Table of maximum atomic spin moment and density of states near the Fermi level for films with (0001) faces

What follows are calculated maximum atomic spin moment and density of states near the Fermi level for 12 films with (0001) faces. I did the calculations in SIESTA at the PBE level. I should mention that the geometries were relaxed beforehand with PBEsol.

| crystal | crystal structure | film | max. spin moment of an atom (μB) | DOS within 0.2 eV of the Fermi level (states/eV per atom) |
|---|---|---|---|---|
| VAlO3(0001) | R-3 | 18.2 Å | 2.0 | 0.6 |
| Mn3Sn(0001) | P6_3/mmc | 4.2 Å | 3.0 | 1.3 |
| V2O3(0001) | R-3c | 9.5 Å | 2.0 | 0.5 |
| Ta5Al6Co9(0001) | – | 10 Å, Al at the surface | 0.4 | 0.7 |
| MnFe2(0001) | P-3m1 | 4.8 Å | 2.8 | 1.0 |
| FeCo2(0001) | P-3m1 | 18.2 Å | 2.4 | 1.1 |
| CrSn2(0001) | P6_222 | 12.4 Å | 3.6 | 0.7 |
| Fe2O3(0001) | R-3c | 4.4 Å | 3.4 | 1.1 |
| Co(0001) | P6_3/mmc | 9.9 Å | 1.7 | 1.0 |
| FePdRu6(0001) | – | 8 Å, Pd at the surface | 1.3 | 1.1 |
| Co3W(0001) | P6_3/mmc | 4.0 Å | 0.8 | 1.1 |
| Fe3Sn(0001) | P6_3/mmc | 8.5 Å | 2.5 | 0.8 |

CrSn2(0001) comes out on top in maximum atomic spin moment at 3.6 μB, while Ta5Al6Co9(0001) sits at the bottom with 0.4 μB. I looked for a trend between density of states near the Fermi level and maximum atomic spin moment, but the values look scattered. Split by whether they contain cobalt, the crystals give mean maximum atomic spin moments of 1.3 μB (those 4) and 2.6 μB (the rest).